We calculated the density of states near the Fermi level and work function of 14 films that contain oxygen with PBEsol. The calculations used Quantum ESPRESSO. The table gives the results. The structures come from an earlier relaxation with PBE.

```
crystal            crystal structure                     film  DOS within 0.2 eV of the Fermi level (states/eV per atom)  work function (eV)
Ba6Pd5Pb4O15(100)                  –  10 Å, Pb at the surface                                                      0.277               4.109
Ba2PdO3(100)                    Immm                    9.7 Å                                                      0.281               2.562
Na2CuO2(010)                    Immm                    9.1 Å                                                      0.288               3.108
LiTiO2(100)                 I4_1/amd                   10.2 Å                                                      0.375               2.241
Ti2TeO3(100)                       –   9 Å, Te at the surface                                                      0.425               4.688
W2SeO3(100)                        –  10 Å, Se at the surface                                                      0.448               4.123
V2SeO3(100)                        –   9 Å, Se at the surface                                                      0.468               5.225
TiNbO4(010)                     Cmmm                   13.6 Å                                                      0.596               4.498
Ir5S2O8(100)                       –   11 Å, S at the surface                                                      0.607               5.399
CuO(101)                    P4_2/mmc                   10.3 Å                                                      0.615               5.511
Ir5Se2O8(100)                      –  11 Å, Se at the surface                                                      0.689               4.986
IrO2(100)                          –   11 Å, O at the surface                                                      0.811               6.158
Ti2O3(0001)                     R-3c                    9.3 Å                                                      1.044               3.181
RhO2(001)                     rutile                    4.7 Å                                                      1.072               5.424
```

The work function ranges from 2.241 eV for LiTiO2(100) to 6.158 eV for IrO2(100). A trend links the two properties. When the density of states near the Fermi level is higher, the work function is usually larger as well. Ti2O3(0001) and V2SeO3(100) go against this trend. The density of states near the Fermi level of Ti2O3(0001) is higher (1.044 states/eV per atom against 0.468 states/eV per atom). Yet its work function is smaller: 3.181 eV against 5.225 eV. The mean work function is 5.514 eV among the 3 crystals that contain iridium and 4.061 eV among the remaining ones.